The table below lists the effective hole mass and band gap of 16 crystals of three elements, calculated with PBEsol in SIESTA. The crystal structures had been relaxed beforehand with LDA, a different method from the one used here. Unlike the other columns, the mean atomic mass is taken from the formula rather than from the calculations.

```
crystal   structure  mean atomic mass (u)  hole mass (mₑ)  band gap (eV)
ZrSi7C8        P3m1                  24.0            1.00          0.807
Sc3PO7          R3m                  25.3            2.92          4.710
HfSi7C8        P3m1                  29.4            0.86          0.871
BaCaH4        P-6m2                  30.2            0.25          0.308
Zr3Si3N8         R3                  33.6            1.35          2.399
Ga3AlN4        P3m1                  36.5            0.54          2.572
InBN2          P3m1                  38.4            0.31          0.460
ScInN2         P3m1                  46.9            0.52          1.227
Zn3SnO4        C2/m                  47.4            1.10          0.772
Al3BAs4         R3m                  48.9            0.21          0.565
Hf3Si3N8         R3                  52.3            1.41          2.711
WSb2O6         Aea2                  58.2            1.84          1.134
AlGa4As5         Cm                  68.0            0.13          0.983
Zn5TeSe4        R3m                  77.0            0.28          0.731
Lu3In2N5       C2/m                  82.5            0.59          1.307
Cd6TeSe5         Cm                  99.7            0.20          0.541
```

Band gap and effective hole mass follow each other loosely: the crystals with a larger band gap are mostly those with a larger effective hole mass. Exceptions exist, such as ScInN2 compared with Zn3SnO4. The band gap of ScInN2 (1.227 eV) is larger than that of Zn3SnO4 (0.772 eV), but its effective hole mass (0.52 mₑ) is smaller than 1.10 mₑ. A further exception is found for AlGa4As5 and InBN2: AlGa4As5 has the larger band gap of the two (0.983 eV against 0.460 eV), yet its effective hole mass is smaller (0.13 mₑ against 0.31 mₑ). In terms of effective hole mass, Sc3PO7 comes out on top with 2.92 mₑ, and AlGa4As5 at the bottom with 0.13 mₑ.

With PBEsol, calculated band gaps tend to come out smaller than the measured values.